# Table of distance to the site's neighbours and change in volume per atom for point defects in crystals that contain nickel

For 9 point defects in crystals that contain nickel I give here the distance to the site's neighbours and change in volume per atom. The values come from my own calculations with PET-OMat-S+D3(BJ), run in UPET.

```
crystal    crystal structure                                              defect  mean distance to neighbours (Å)  change in volume (%)
KNiPS4              P4_2/mnm                          Cs-doped, cell of 28 atoms                            3.537                 4.279
NiPS3                   C2/m                          Cl-doped, cell of 30 atoms                            2.032                 2.056
NiCu2               fluorite                          Mn-doped, cell of 24 atoms                            2.395                 1.590
CsNiCl3             P6_3/mmc                                              25% Cu                            2.472                 0.793
KNiF3       cubic perovskite                          Cu-doped, cell of 30 atoms                            2.034                 0.196
NiO2               CdI2 type                          Cu-doped, cell of 27 atoms                            1.915                 0.072
NiCl2                   R-3m  12.5% Se, −4.5% biaxial strain in the (0001) plane                            2.351                -0.153
NiIBr                    R3m                          Cl-doped, cell of 24 atoms                            2.468                -0.813
Sr2NiTeO6               I4/m                          Ca-doped, cell of 30 atoms                            2.625                -1.000
```

Of the crystals listed, Cs-doped KNiPS4 has the largest distance to the site's neighbours, 3.537 Å, and Cu-doped NiO2 the smallest, 1.915 Å. Sorting the crystals by distance to the site's neighbours brings no clear order into their change in volume per atom.